### Band gaps calculated for crystals with the zinc-blende structure

We calculated the band gaps of 10 crystals with the zinc-blende structure with PBEsol in GPAW with local orbitals. The results are collected in the table. Before these calculations, all structures had been relaxed with r2SCAN. Unlike the other columns, the mean atomic mass requires no calculation beyond the formula. Results with PBEsol usually underestimate band gaps relative to measurement.

| crystal | mean atomic mass (u) | band gap (eV) |
|---|---|---|
| CoN | 36.47 | 0.00 |
| SiSn | 73.40 | 0.51 |
| SiGe | 50.36 | 0.55 |
| BSb | 66.28 | 0.75 |
| BAs | 42.87 | 1.17 |
| ZnTe | 96.49 | 1.18 |
| BP | 20.89 | 1.26 |
| SiC | 20.05 | 1.26 |
| AlAs | 50.95 | 1.37 |
| MgTe | 75.95 | 2.21 |

The band gap ranges from 0.00 eV for CoN to 2.21 eV for MgTe. Within this set, knowing the band gap of a crystal says little about its mean atomic mass. The series BP 1.26 eV, BAs 1.17 eV, BSb 0.75 eV differs in one element only, taken down its group, and the band gap decreases throughout. With nearly equal band gap, 1.17 eV for BAs and 1.18 eV for ZnTe, the two crystals still differ clearly in mean atomic mass, 42.87 u compared with 96.49 u.